Crystals of space group R3m that contain sulfur: minimum direct gaps

Below are 9 crystals of space group R3m that contain sulfur. We calculated their minimum direct gaps with HSE06@PBE, using GPAW. Structure relaxation was a separate step. It used another method, PBE. The mean atomic mass is not a calculated result. It follows from the formula.

| crystal | mean atomic mass (u) | minimum direct gap (eV) |
|---|---|---|
| LiBS2 | 20.47 | 2.1 |
| LiAlS2 | 24.51 | 2.6 |
| Mg2TeS | 52.07 | 2.2 |
| Zn2SeS | 60.45 | 2.4 |
| ZrSeS | 67.42 | 1.0 |
| MgHgS2 | 72.25 | 1.6 |
| ZnPbS2 | 84.17 | 2.4 |
| CdPbS2 | 95.93 | 2.5 |
| HgPbS2 | 117.98 | 1.7 |

LiAlS2 has the largest minimum direct gap in the table, with 2.6 eV. ZrSeS has the smallest minimum direct gap, with 1.0 eV. In this table, minimum direct gap and mean atomic mass show no clear relation. Going down a group gives this series: ZnPbS2 2.4 eV, CdPbS2 2.5 eV, HgPbS2 1.7 eV. The minimum direct gap shows no steady rise or fall.